**Crystals of space group P2 compared by volume per atom and Young's modulus**

Each row gives the calculated volume per atom and Young's modulus of one of 14 crystals of space group P2 (PET-OMat-S, UPET).

```
crystal       volume per atom (Å³)  Young's modulus (GPa)
Cd6TeSe3S2                  26.248                   51.2
TaVTe4Se4                   25.646                   58.9
MgZn2CdSe2S2                24.070                   59.3
Sr2Al5Ga3                   21.988                   60.9
Ti2Al5Ag                    16.564                   79.6
Si4GeSn3                    26.188                   86.1
ZnCdW2O8                    12.437                  109.6
ZrHfTiMoO8                  13.486                  116.5
MgMnW2O8                    11.820                  162.0
GaCuW2O8                    11.248                  171.6
ZrTiSi2Ge2                  16.451                  198.2
Mn3FeNi7Pt5                 12.908                  229.8
MnFe3Ni7Pt5                 12.807                  231.6
Zr2TiMoSi8                  15.191                  245.1
```

In most pairs of crystals, the one with the higher Young's modulus has the smaller volume per atom. Zr2TiMoSi8 goes against this: its Young's modulus is higher than that of MgMnW2O8 (245.1 GPa against 162.0 GPa), yet its volume per atom is larger (15.191 Å³ against 11.820 Å³). Such calculations cannot tell whether each of these crystals can be made. Some exist only on paper.